**Table of work function and density of states near the Fermi level, films that contain lanthanum**

This table holds work function and density of states near the Fermi level for 11 films that contain lanthanum, all calculated in SIESTA at the PBEsol level. Geometry came from a prior PBE relaxation.

| crystal | crystal structure | film | work function (eV) | DOS within 0.2 eV of the Fermi level (states/eV per atom) |
|---|---|---|---|---|
| La3In(111) | Cu3Au type | 8.8 Å | 2.507 | 1.3 |
| LaY(11-20) | R3m | 5.5 Å | 2.057 | 2.0 |
| LaCu2Si2(100) | I4/mmm | 4.2 Å | 3.595 | 0.4 |
| LaNi2SiSn(100) | I4mm | 4.3 Å | 3.505 | 0.7 |
| La2CuO4(100) | I4/mmm | 4.0 Å | 4.461 | 0.2 |
| CaLaSi2(001) | – | 8 Å, La at the surface | 2.323 | 0.5 |
| LaI(11-20) | NiAs type | 8.0 Å | 2.208 | 0.9 |
| LaYSb2(11-20) | R-3m | 6.8 Å | 3.445 | 0.6 |
| La2Sb(100) | I4/mmm | 9.3 Å | 2.079 | 1.3 |
| LaC2(110) | – | 14 Å, La at the surface | 2.411 | 0.3 |
| LaZnNiSi(100) | Cmmm | 10.4 Å | 3.277 | 0.6 |

The highest density of states near the Fermi level in the table belongs to LaY(11-20) (2.0 states/eV per atom), the lowest to La2CuO4(100) (0.2 states/eV per atom). In most pairs of crystals, the one with the larger work function has the lower density of states near the Fermi level. LaNi2SiSn(100) and LaC2(110) go against this tendency. LaNi2SiSn(100) has the larger work function (3.505 eV against 2.411 eV), yet its density of states near the Fermi level is higher: 0.7 states/eV per atom against 0.3 states/eV per atom. La3In(111) is also an exception: it has the larger work function (2.507 eV against 2.323 eV for CaLaSi2(001)), yet its density of states near the Fermi level is higher, at 1.3 states/eV per atom against 0.5 states/eV per atom.